Calculated Fermi velocity and density of states near the Fermi level of crystals that contain copper

The table lists the Fermi velocity and density of states near the Fermi level of 17 crystals that contain copper, which we calculate with r2SCAN+rVV10 in VASP 6.6.1. The calculations start from structures relaxed with PBE. The mean atomic mass is fixed by the formula and needs no calculation.

| crystal | structure | mean atomic mass (u) | mean Fermi velocity (×10⁵ m/s) | DOS within 0.2 eV of the Fermi level (states/eV per atom) |
|---|---|---|---|---|
| CaCuO2 | P4/mmm | 33.9 | 6.7 | 0.18 |
| Cu2AgSn | Heusler | 88.4 | 12.7 | 0.21 |
| Al2Cu | CdI2 type | 39.2 | 10.8 | 0.22 |
| AlCu | NiAs type | 45.3 | 9.1 | 0.22 |
| CuAgSnBi | P3m1 | 124.8 | 8.7 | 0.37 |
| AlCuPt | P3m1 | 95.2 | 7.3 | 0.42 |
| CuAuSnBi | P3m1 | 147.1 | 8.1 | 0.43 |
| Cu2NCl | P-4m2 | 44.1 | 3.6 | 0.44 |
| TaCo2Cu | P4/mmm | 90.6 | 3.6 | 0.46 |
| AlNiCuPt | F-43m | 86.1 | 6.6 | 0.49 |
| CuO | P4_2/mmc | 39.8 | 3.0 | 0.55 |
| CoCuSnBi | P3m1 | 112.5 | 4.9 | 0.62 |
| TiZnNiCu | P4mm | 58.9 | 3.5 | 0.63 |
| CoNi2Cu | Cmmm | 60.0 | 3.4 | 0.82 |
| CuRh | NiAs type | 83.2 | 3.4 | 1.12 |
| TiCu | R-3m | 55.7 | 3.4 | 1.19 |
| ZrCu | CsCl type | 77.4 | 2.9 | 1.41 |

The Fermi velocity ranges from 2.9 ×10⁵ m/s for ZrCu to 12.7 ×10⁵ m/s for Cu2AgSn. Crystals with a higher Fermi velocity tend to have a lower density of states near the Fermi level, although the trend is not strict. CuAgSnBi departs from this trend: its Fermi velocity is higher than that of CaCuO2 (8.7 ×10⁵ m/s against 6.7 ×10⁵ m/s), yet its density of states near the Fermi level is higher (0.37 states/eV per atom against 0.18 states/eV per atom). Another exception involves AlNiCuPt and Cu2NCl. The Fermi velocity of AlNiCuPt is higher, at 6.6 ×10⁵ m/s compared with 3.6 ×10⁵ m/s, but its density of states near the Fermi level of 0.49 states/eV per atom is higher than the 0.44 states/eV per atom of Cu2NCl. The mean Fermi velocity is 8.6 ×10⁵ m/s among the 4 crystals that contain tin and 5.2 ×10⁵ m/s among the others.